Calculations with PET-OMAD-S in UPET 0.3.1 provide the formation energy and volume per atom of the 10 crystals that contain titanium gathered in the table below.

| crystal | formation energy (eV/atom) | volume per atom (Å³) |
|---|---|---|
| HfTi7N8 (P2/m) | -1.95 | 9.6 |
| HfTi3N4 (P4/mmm) | -1.94 | 9.9 |
| Hf3Ti3N8 (Imm2) | -1.62 | 11.8 |
| LiTiPt2 (Heusler) | -0.81 | 14.0 |
| HfTiSi4 (P2/c) | -0.63 | 14.8 |
| ZrTi2C (P6_3/mmc) | -0.51 | 15.2 |
| TiSb2 (I4/mcm) | -0.47 | 21.0 |
| Ti3Nb2Al3 (P6_3/mcm) | -0.20 | 17.0 |
| TiTa (P-3m1) | 0.13 | 17.5 |
| Ti3Ge2SnC2 (P3m1) | 0.24 | 17.1 |

A tendency can be seen between the two properties, in that a larger volume per atom usually comes with a higher formation energy. Compare TiSb2 and Ti3Ge2SnC2. Although the volume per atom of TiSb2 is larger (21.0 Å³ against 17.1 Å³), its formation energy (-0.47 eV/atom) is lower than the 0.24 eV/atom of Ti3Ge2SnC2. Of the crystals listed, Ti3Ge2SnC2 has the highest formation energy, 0.24 eV/atom, and HfTi7N8 the lowest, at -1.95 eV/atom.